The volume per atom and density given here for 9 crystals of space group Cmmm that contain nitrogen are results of LDA calculations carried out with VASP 6.6.1.

| crystal | volume per atom (Å³) | density (g/cm³) |
|---|---|---|
| Cr4CN3 | 8.093 | 6.72 |
| Al3InN4 | 9.243 | 5.65 |
| Ga3InN4 | 9.991 | 7.90 |
| Sc3AlN4 | 10.287 | 4.40 |
| Sc7AlN8 | 10.606 | 4.44 |
| Sc7InN8 | 11.091 | 5.07 |
| Hf4CN3 | 11.348 | 14.05 |
| YSc4InN6 | 11.729 | 5.52 |
| YScInN3 | 12.477 | 6.45 |

Sorting by the density does not bring the volume per atom into any recognisable order. For the densities given here, the mean atomic mass (in u) is divided by the volume per atom (in Å³), and the result is multiplied by 1.6605 to obtain g/cm³. Averaged over the 5 crystals that contain scandium, the volume per atom is 11.238 Å³. Over the other crystals it is 9.669 Å³. A volume per atom of 12.477 Å³ is calculated for YScInN3, the largest value in the table. The smallest, 8.093 Å³, belongs to Cr4CN3.